Each of the 11 films that contain antimony in this table has its ionisation energy and band gap from a PBE0@PBE calculation run in GPAW 26.7.0. The atomic positions and cell shapes were taken from PBE relaxations done beforehand.

| crystal | crystal structure | film | ionisation energy (eV) | band gap (eV) |
|---|---|---|---|---|
| NaSbO3(10-11) | R-3 | 9.0 Å | 8.0 | 4.28 |
| Li3Zn2SbO6(010) | C2/m | 4.6 Å | 7.3 | 4.51 |
| Al8SbAs4P2N(11-20) | – | 8 Å, N at the surface | 6.0 | 2.57 |
| Al4SbAs2P(11-20) | – | 8 Å, Sb at the surface | 5.9 | 2.22 |
| Al2SbP(11-20) | R3m | 8.3 Å | 5.8 | 2.16 |
| Al2InSb3(11-20) | P3m1 | 4.5 Å | 5.7 | 2.58 |
| Ga3SbAsP(010) | Cm | 8.2 Å | 5.6 | 2.32 |
| GaAlSb2(11-20) | P3m1 | 11.0 Å | 5.5 | 2.04 |
| Al5Ga5Sb4As6(11-20) | – | 10 Å, Sb at the surface | 5.3 | 1.60 |
| In3SbAs2(110) | – | 13 Å, Sb at the surface | 5.2 | 1.28 |
| BiSb(11-20) | R3m | 6.7 Å | 5.0 | 1.07 |

Across the table, band gaps run from 1.07 eV for BiSb(11-20) to 4.51 eV for Li3Zn2SbO6(010). A higher ionisation energy generally goes with a larger band gap here, although individual crystals may not follow it. The rule does not hold for every pair. Al4SbAs2P(11-20) has a higher ionisation energy than Al2InSb3(11-20) (5.9 eV against 5.7 eV), yet a smaller band gap (2.22 eV against 2.58 eV).